## Formation energy, mean nearest-neighbour distance and density of crystals of four elements

The table below lists the formation energy, mean nearest-neighbour distance and density of 10 crystals of four elements, calculated with PBE in Quantum ESPRESSO 7.5.

```
crystal      structure  formation energy (eV/atom)  mean nearest-neighbour distance (Å)  density (g/cm³)
Na2Au2TeSe        Amm2                     -0.5215                                 2.80              6.8
AlGaIn2Sb4        P3m1                     -0.1179                                 2.75              5.1
GaIn7As4P4        Pmm2                     -0.2445                                 2.56              4.9
GaInNi2Cu2       P-6m2                     -0.0441                                 2.47              8.7
V2CoNiSi8          R3m                     -0.2573                                 2.36              4.4
Ga6AsP4N            P1                     -0.3285                                 2.22              4.5
Sr2ZrNbO6         I4/m                     -3.0419                                 2.17              5.5
Ti3Ta2Nb2N7        R3m                     -1.2847                                 2.16              9.1
LuYAl2O6          Pmma                     -3.2854                                 1.96              6.7
Ti2FeRuO6           R3                     -2.0594                                 1.95              5.5
```

In most cases a crystal with a larger mean nearest-neighbour distance than another also has a higher formation energy. An exception is Na2Au2TeSe: its mean nearest-neighbour distance is larger than that of GaInNi2Cu2 (2.80 Å against 2.47 Å), yet its formation energy is lower (-0.5215 eV/atom against -0.0441 eV/atom). Take the 3 crystals that contain oxygen. Their mean formation energy is -2.7956 eV/atom, against -0.3998 eV/atom for the others.